Crystals that contain nitrogen: band gap and Young's modulus

The table lists band gap and Young's modulus for 6 crystals that contain nitrogen. All values were calculated with HSE06+D3(BJ) in the unnamed plane-wave code.

| crystal | structure | band gap (eV) | Young's modulus (GPa) |
|---|---|---|---|
| HgH4C3I2N | P-1 | 3.247 | 12.3 |
| HgH4C3Br2N | P-1 | 3.799 | 12.6 |
| HgH4C3NF2 | P-1 | 3.958 | 21.6 |
| TeH4CN2 | P2_1/c | 4.006 | 13.1 |
| CuH12C4N20F2 | P4nc | 4.085 | 39.5 |
| HgH4C3NCl2 | P-1 | 4.108 | 14.2 |

Where the band gap is larger, the Young's modulus is usually higher as well. The trend is not followed by TeH4CN2 and HgH4C3NF2. The band gap of TeH4CN2 is larger (4.006 eV, against 3.958 eV for HgH4C3NF2), while the Young's modulus of TeH4CN2, at 13.1 GPa, is lower than the 21.6 GPa of HgH4C3NF2.